# Mean nearest-neighbour distance, elastic constant C33 and bulk modulus of crystals that contain sulfur

This table holds calculated mean nearest-neighbour distance, elastic constant C33 and bulk modulus for 15 crystals that contain sulfur. The method was PBEsol, and the program was VASP.

```
crystal,structure,mean nearest-neighbour distance (Å),C33 (GPa),bulk modulus (GPa)
B2CS,I-42d,1.72,478,221.91
LiNbS2,P6_3/mmc,2.49,136,88.28
ZnS,R3m,2.32,148,78.66
MgGeSnS3,P3m1,2.68,111,70.32
Mg2Zn2SeS3,P3m1,2.38,111,63.98
KTiS2,P-3m1,2.62,139,62.14
Cd2SeS,P3m1,2.55,89,56.59
Cd3Se2S,I-4m2,2.59,67,55.45
Pb5Se4S,I4/mmm,3.01,140,54.86
KCu4S3,P4/mmm,2.42,69,53.99
LuTlS2,R-3m,2.79,100,53.58
LiPt2S3,R-3m,2.42,54,49.74
Mg6TeSe3S2,P3m1,2.53,76,48.12
MgCd3Te2S2,R3m,2.59,78,47.51
SiS2,I-42d,2.14,48,27.05
```

As a rule, though not in every case, the crystals with a higher elastic constant C33 also have a higher bulk modulus. Pb5Se4S and MgGeSnS3 go against this tendency. The elastic constant C33 of Pb5Se4S is 140 GPa and that of MgGeSnS3 is 111 GPa, but the bulk modulus of Pb5Se4S, 54.86 GPa, is lower than that of MgGeSnS3, 70.32 GPa. LuTlS2 and Cd3Se2S are also an exception: LuTlS2 has the higher elastic constant C33 (100 GPa against 67 GPa), yet its bulk modulus is lower (53.58 GPa against 55.45 GPa). B2CS has the highest bulk modulus in the table, 221.91 GPa. The lowest belongs to SiS2, with 27.05 GPa.